**Computed mean nearest-neighbour distance, density and formation energy of selected crystals of space group C2/m**

This section collects mean nearest-neighbour distance, density and formation energy for 11 crystals of space group C2/m. All values are my own MACE-MPA-0+D3(BJ) results from MACE.

| crystal | mean nearest-neighbour distance (Å) | density (g/cm³) | formation energy (eV/atom) |
|---|---|---|---|
| TaAs2 | 2.59 | 10.38 | -0.537 |
| BiBr | 2.96 | 6.74 | -0.675 |
| ZrSn3S8 | 2.57 | 4.40 | -0.804 |
| Mg2ZnCdSe4 | 2.70 | 5.55 | -0.881 |
| Sc2AlIn2N5 | 2.17 | 6.14 | -0.996 |
| ScAlN2 | 2.10 | 4.21 | -1.651 |
| Mg2BrCl3 | 2.53 | 2.77 | -2.017 |
| Hf2Zn2GeO8 | 1.97 | 7.17 | -2.509 |
| YGaO3 | 1.93 | 5.03 | -2.929 |
| Al2O3 | 1.79 | 3.57 | -3.230 |
| Sc2Si2O7 | 1.72 | 3.34 | -3.398 |

I see a general tendency for mean nearest-neighbour distance and formation energy to increase together. The tendency does not hold for BiBr and TaAs2. Although BiBr has the larger mean nearest-neighbour distance, 2.96 Å compared with 2.59 Å, its formation energy of -0.675 eV/atom is lower than the -0.537 eV/atom of TaAs2. With mean nearest-neighbour distance values of 2.57 Å and 2.53 Å, ZrSn3S8 and Mg2BrCl3 are almost equal in this respect, yet their formation energy differs clearly: -0.804 eV/atom against -2.017 eV/atom. The mean nearest-neighbour distance is largest for BiBr and smallest for Sc2Si2O7.